Here 13 crystals that contain aluminium are compared by their elastic constant C44 and Debye temperature, each value calculated with LDA as implemented in SIESTA.

| crystal | structure | C44 (GPa) | elastic Debye temperature (K) |
|---|---|---|---|
| AlN | rock salt | 333.65 | 1259.25 |
| AlCo | CsCl type | 159.73 | 656.36 |
| AlNi | CsCl type | 136.72 | 550.57 |
| TaAl3 | I4/mmm | 115.77 | 534.18 |
| Li2AlPt | F-43m | 72.43 | 340.21 |
| Al2Ir | antifluorite | 44.83 | 303.15 |
| AlGaAu | half-Heusler | 38.51 | 226.95 |
| AlAg | R-3m | 35.08 | 288.26 |
| NaAlGe | half-Heusler | 32.89 | 403.71 |
| ScAlAs2 | P4/mmm | 28.90 | 392.16 |
| AlGaSe3 | R32 | 27.51 | 305.40 |
| AlGaSe3 | R-3 | 22.66 | 287.01 |
| AlCd2AgSe4 | I-42m | 22.03 | 193.37 |

At the top of the range stands AlN, with an elastic constant C44 of 333.65 GPa. At the bottom stands AlCd2AgSe4, with 22.03 GPa. As a rule, though not without exceptions, a higher elastic constant C44 goes together with a higher Debye temperature in this table. Against the tendency, AlGaAu combines a higher elastic constant C44 than AlGaSe3 (R32) (38.51 GPa against 27.51 GPa) with a Debye temperature that is lower (226.95 K against 305.40 K).